Here are 12 crystals that contain yttrium with their effective electron mass and effective hole mass. The values come from LDA calculations run in VASP 6.6.1. All structures come from an earlier relaxation with PBE.

```
crystal,electron mass (mₑ),hole mass (mₑ)
Y2ScInN4 (I-4m2),0.3,0.411
YSc2N3 (Cmcm),0.3,0.339
Y2SO2 (P-3m1),0.7,0.970
LaYSc2O6 (P-3m1),1.0,1.602
KYC4 (C2/m),0.7,2.696
YSc2Al2GaN6 (C2),0.4,0.592
Y3ZnTlP4 (P-43m),0.7,0.837
Y2TaNbO8 (Immm),1.0,2.315
Y2GaInO6 (P-6m2),0.4,1.176
LaY3Al4O12 (Im-3m),0.5,0.780
LaYSc2O6 (R32),0.8,0.798
LaY7H8O8 (P4mm),0.6,0.609
```

Crystals with a larger effective hole mass mostly have a larger effective electron mass as well, though not in every case. Compare Y2GaInO6 and LaYSc2O6 (R32): Y2GaInO6 has an effective hole mass of 1.176 mₑ and LaYSc2O6 (R32) one of 0.798 mₑ, so Y2GaInO6 has the larger effective hole mass. Its effective electron mass is smaller, though: 0.4 mₑ for Y2GaInO6, 0.8 mₑ for LaYSc2O6 (R32). A further exception: KYC4 has a larger effective hole mass than LaYSc2O6 (P-3m1) (2.696 mₑ and 1.602 mₑ), and still its effective electron mass of 0.7 mₑ is smaller than the 1.0 mₑ of LaYSc2O6 (P-3m1). For the 3 crystals that contain nitrogen, the effective hole mass averages 0.447 mₑ. The others average 1.309 mₑ. The largest effective hole mass belongs to KYC4 (2.696 mₑ), the smallest to YSc2N3 (0.339 mₑ). Whether all of these crystals can be made is not something these calculations show. A few exist only on paper.